We ran r2SCAN calculations in VASP 6.6.1 for 7 crystals that contain silicon and report their formation energy, density and mean nearest-neighbour distance in the following table. The column with the mean atomic mass needs no calculation, since the formula fixes it.

```
crystal,structure,formation energy (eV/atom),mean atomic mass (u),density (g/cm³),mean nearest-neighbour distance (Å)
ZrHfTi2Si4Ge4,C222,-0.44,64.0,6.628,2.63
W2Mo2Si5Ge3,Amm2,-0.21,76.5,9.053,2.60
Al3Mo3SiGe2,C2,-0.31,60.2,6.819,2.59
Cd2Si2SbAs3,C2,-0.13,78.4,5.111,2.46
SiGe7,P-43m,0.01,67.1,4.948,2.43
Ni2PtSi6,I4/mmm,-0.35,53.4,6.342,2.36
Ti2Ta5SiC6,R3m,-0.74,78.6,11.096,2.23
```

Of all entries, SiGe7 has the highest formation energy (0.01 eV/atom), while Ti2Ta5SiC6 has the lowest (-0.74 eV/atom). As a rule, the formation energy tends to be lower where the density is higher. Against the tendency, the formation energy of W2Mo2Si5Ge3 is higher than that of ZrHfTi2Si4Ge4 (-0.21 eV/atom against -0.44 eV/atom), even though W2Mo2Si5Ge3 has the higher density (9.053 g/cm³ against 6.628 g/cm³).